### Mean nearest-neighbour distance and energy above the bulk computed for a set of sheets that contain antimony

We ran PET-OMAD-S+D3(BJ) calculations in UPET on 19 sheets that contain antimony and collected their mean nearest-neighbour distance and energy above the bulk in the table below.

\begin{tabular}{lrrr}
\hline
crystal & form & mean nearest-neighbour distance (Å) & energy above the bulk (J/m²) \\
\hline
YBi2SbS6 & single layer & 2.6517 & 0.521 \\
Sb2S3 & 3 layers & 2.6798 & 0.588 \\
Sb4SeS5 & 3 layers & 2.6841 & 0.601 \\
BiSbS3 & 2 layers & 2.6849 & 0.563 \\
Bi2Sb2Te2SeS3 & single layer & 2.7588 & 0.620 \\
ScSbTeSe2 & 2 layers & 2.7625 & 0.984 \\
Sb2TeSeS & single layer & 2.7911 & 0.683 \\
Bi2Sb2Te3S3 & 2 layers & 2.7935 & 0.652 \\
BiSb3Te3Se3 & single layer & 2.8318 & 0.705 \\
SbAsTe2Se & single layer & 2.8441 & 0.754 \\
BiSbTeSe2 & 2 layers & 2.8514 & 0.699 \\
Sb2Te2S & 2 layers & 2.8663 & 0.807 \\
Sb2TeSe2 & 3 layers & 2.8776 & 0.743 \\
BiSbTe2S & 3 layers & 2.9025 & 0.917 \\
BiSb3Te4Se2 & single layer & 2.9467 & 0.710 \\
BiSb5Te9 & single layer & 2.9886 & 0.782 \\
Sb2Te3 & 2 layers & 2.9928 & 0.818 \\
Bi2Sb4Te9 & 2 layers & 2.9989 & 0.784 \\
BiSbTe3 & 2 layers & 3.0191 & 0.767 \\
\hline
\end{tabular}

Crystals with a higher energy above the bulk tend to have a larger mean nearest-neighbour distance as well, though this is a tendency and not a strict rule. Take ScSbTeSe2 (energy above the bulk 0.984 J/m², mean nearest-neighbour distance 2.7625 Å) and BiSb3Te4Se2 (energy above the bulk 0.710 J/m², mean nearest-neighbour distance 2.9467 Å). The first has the higher energy above the bulk, but its mean nearest-neighbour distance is smaller, which goes against the trend.

The highest energy above the bulk belongs to ScSbTeSe2, with 0.984 J/m², and the lowest energy above the bulk to YBi2SbS6, with 0.521 J/m². The mean energy above the bulk is 0.762 J/m² among the 15 crystals that contain tellurium and 0.568 J/m² among the rest.